### Results for point defects in crystals that contain oxygen: maximum atomic spin moment and maximum gap near the Fermi level

For 11 point defects in crystals that contain oxygen, maximum atomic spin moment and maximum gap near the Fermi level were calculated with PBE+D3 using SIESTA 5.4.2. The results are given below. Prior to these calculations, all structures were relaxed with PBEsol.

```
crystal    crystal structure                                                             defect  max. spin moment of an atom (μB)  max. gap near the Fermi level (eV)
Mg3ZnO4                 Pmmm                         Mg vacancy (site 1 of 2), cell of 31 atoms                             0.157                               3.280
CaH2CClO3               C2/m                                       Cl vacancy, cell of 31 atoms                             0.176                               3.213
ZnCdSiO4          I2_12_12_1                                         Al-doped, cell of 28 atoms                             0.181                               2.126
GeSn3O8                   P2                                         In-doped, cell of 24 atoms                             0.184                               1.141
Mg2P2O7                 C2/m                                                           16.7% Ge                             0.292                               5.063
AlGaO3                   R3c                                         Ge-doped, cell of 40 atoms                             0.295                               2.922
LiLa4AuO8               Cmmm                                   H interstitial, cell of 29 atoms                             0.402                               0.926
MgZnO2                  R-3m                                          N-doped, cell of 28 atoms                             0.470                               2.227
SiGe2SnO8               Immm                                       Ge vacancy, cell of 35 atoms                             0.565                               1.619
SnO2                    Pbca                                       Sn vacancy, cell of 47 atoms                             0.665                               0.743
La2O3                 P6/mmm  N-doped, +2% biaxial strain in the (0001) plane, cell of 30 atoms                             0.877                               0.568
```

The largest value of maximum gap near the Fermi level is found for Mg2P2O7 with 16.7% Ge, the smallest for N-doped La2O3. The two values are 5.063 eV and 0.568 eV. Maximum gap near the Fermi level and maximum atomic spin moment tend to move in opposite directions in this table. Compare N-doped MgZnO2 (maximum gap near the Fermi level 2.227 eV, maximum atomic spin moment 0.470 μB) with In-doped GeSn3O8 (maximum gap near the Fermi level 1.141 eV, maximum atomic spin moment 0.184 μB). Here the crystal with the larger maximum gap near the Fermi level has the larger maximum atomic spin moment. The 3 crystals that contain magnesium have a mean maximum gap near the Fermi level of 3.523 eV. The others have a mean of 1.657 eV.